For 8 crystals that contain cobalt I ran RPBE calculations in Quantum ESPRESSO. The table shows the resulting densities of states near the Fermi level. The crystal structures come from a prior PBEsol relaxation. I didn't compute the mean atomic mass. It is simply worked out from the formula.

```
crystal,DOS within 0.2 eV of the Fermi level (states/eV per atom),mean atomic mass (u)
Y3Hf3CoHg2 (Amm2),1.3,140
TiAl2Co (P4/mmm),0.9,40
CoSi (P6_3/mmc),0.8,44
CoSi (Pmmn),0.7,44
MnAlCoNi (P4mm),0.5,50
CoNiPtSi6 (P3m1),0.2,53
Co2PdPtO4 (C2/m),0.2,60
La2TiCoO6 (P4/mmm),0.2,48
```

The density of states near the Fermi level tells you little about the mean atomic mass in this table. I don't see a consistent pattern.

As a caveat, this kind of calculation can't tell which of these crystals can be made, and a few exist only on paper.